I ran 18 crystals that contain oxygen through VASP at the r2SCAN+D3(BJ) level. The table gives their band gap, mean nearest-neighbour distance and density.

<table>
<tr><th>crystal</th><th>structure</th><th>band gap (eV)</th><th>mean nearest-neighbour distance (Å)</th><th>density (g/cm³)</th></tr>
<tr><td>CuSiH12N2O6</td><td>P-1</td><td>1.502</td><td>1.0762</td><td>2.595</td></tr>
<tr><td>ScHO2</td><td>P2_1/m</td><td>4.531</td><td>1.5340</td><td>3.619</td></tr>
<tr><td>Ge3Sb2O9</td><td>P6_3/m</td><td>3.564</td><td>1.7780</td><td>4.867</td></tr>
<tr><td>Mg5ZnO6</td><td>P31m</td><td>3.723</td><td>1.9587</td><td>3.364</td></tr>
<tr><td>GaAgO2</td><td>R-3m</td><td>1.102</td><td>2.0167</td><td>7.317</td></tr>
<tr><td>TaO2</td><td>CdI2 type</td><td>0.000</td><td>2.0701</td><td>9.454</td></tr>
<tr><td>MgZnO2</td><td>R-3m</td><td>3.448</td><td>2.0982</td><td>5.383</td></tr>
<tr><td>LaAgO2</td><td>R-3m</td><td>3.344</td><td>2.1304</td><td>6.036</td></tr>
<tr><td>Zn2SeO</td><td>P-4m2</td><td>1.018</td><td>2.1681</td><td>5.781</td></tr>
<tr><td>TiBrO</td><td>Pmmn</td><td>0.000</td><td>2.1953</td><td>4.463</td></tr>
<tr><td>Lu2SeO2</td><td>P-3m1</td><td>2.521</td><td>2.3402</td><td>9.737</td></tr>
<tr><td>Na2O</td><td>antifluorite</td><td>2.781</td><td>2.3579</td><td>2.550</td></tr>
<tr><td>BaPbO2</td><td>Pmc2_1</td><td>1.962</td><td>2.4103</td><td>7.950</td></tr>
<tr><td>LaCuSeO</td><td>P4/nmm</td><td>1.854</td><td>2.4305</td><td>6.950</td></tr>
<tr><td>Ca4P2O</td><td>I4/mmm</td><td>1.592</td><td>2.5137</td><td>2.643</td></tr>
<tr><td>LaIO</td><td>P4/nmm</td><td>3.780</td><td>2.7529</td><td>5.932</td></tr>
<tr><td>Cs2O</td><td>R-3m</td><td>1.510</td><td>2.8479</td><td>4.740</td></tr>
<tr><td>Bi4Te4SO</td><td>P2/m</td><td>0.584</td><td>2.8790</td><td>7.804</td></tr>
</table>

I see no clear link between band gap and density in this table.

Not all of these crystals may be possible to make. The calculations do not show that, and some exist only on paper.